# A table of minimum direct gap, electron affinity, ionisation energy and mean nearest-neighbour distance for films that contain sulfur

The table below lists the minimum direct gap, electron affinity, ionisation energy and mean nearest-neighbour distance of 10 films that contain sulfur, all calculated with PBEsol in VASP 6.6.1.

\begin{tabular}{lrrrrrr}
\hline
crystal & crystal structure & film & minimum direct gap (eV) & electron affinity (eV) & ionisation energy (eV) & mean nearest-neighbour distance (Å) \\
\hline
RbSO2F(001) & P2\_1/m & 20.4 Å & 4.04 & 2.3 & 6.29 & 1.8301 \\
Cu4Ag2S3(001) & – & 8 Å, Ag at the surface & 0.68 & 3.4 & 4.01 & 2.2899 \\
PbS(001) & rock salt & 18.0 Å & 0.87 & 3.5 & 4.40 & 2.7865 \\
Sc2BiSBrO3(101) & – & 7 Å, S at the surface & 3.14 & 3.6 & 6.52 & 2.1203 \\
MgZn2CdS4(11-20) & R3m & 7.8 Å & 2.37 & 3.7 & 6.12 & 2.3168 \\
Pb2P2S7(001) & C2 & 14.6 Å & 1.87 & 4.1 & 5.85 & 2.1755 \\
CdHg4S5(100) & Imm2 & 4.2 Å & 1.36 & 4.2 & 5.59 & 2.4570 \\
Ge4SnTe4S(11-20) & R3m & 6.3 Å & 0.52 & 4.3 & 4.71 & 2.6297 \\
Cd2HgSeS2(11-20) & P3m1 & 8.4 Å & 1.19 & 4.5 & 5.74 & 2.5035 \\
Cd4Se3S(10-10) & – & 15 Å, S at the surface & 1.06 & 4.7 & 5.79 & 2.5588 \\
\hline
\end{tabular}

Crystals with a higher ionisation energy tend to have a larger minimum direct gap as well, although the trend is not strict. Look at Cd4Se3S(10-10) and CdHg4S5(100) to see that the rule is not strict: Cd4Se3S(10-10) has a higher ionisation energy (5.79 eV against 5.59 eV), but a smaller minimum direct gap (1.06 eV against 1.36 eV).